Table of minimum direct gap and effective hole mass for crystals that contain silicon

We calculate the minimum direct gap and effective hole mass of 6 crystals that contain silicon with PBEsol, using SIESTA, and collect the results in the table below. A relaxation with HSE06 provides the crystal structures for these calculations. We take the mean atomic mass from the formula, not from the calculations.

```
crystal                    mean atomic mass (u)  minimum direct gap (eV)  hole mass (mₑ)
HfSiO4 (I4_1/amd)                          45.1                     5.62           2.215
Si2N2O (Cmc2_1)                            20.0                     5.15           2.041
ZnSiN2 (Pna2_1)                            30.4                     3.93           1.118
SrSiO3 (cubic perovskite)                  32.7                     3.59           0.840
MgAg2SiTe4 (I-4)                           97.3                     0.97           0.296
ZnAg2SiTe4 (I-4)                          102.5                     0.72           0.188
```

Sorting the crystals by effective hole mass gives exactly the same order as sorting them by minimum direct gap. The table places HfSiO4 at one end of the effective hole mass range, with 2.215 mₑ, and ZnAg2SiTe4 at the other, with 0.188 mₑ.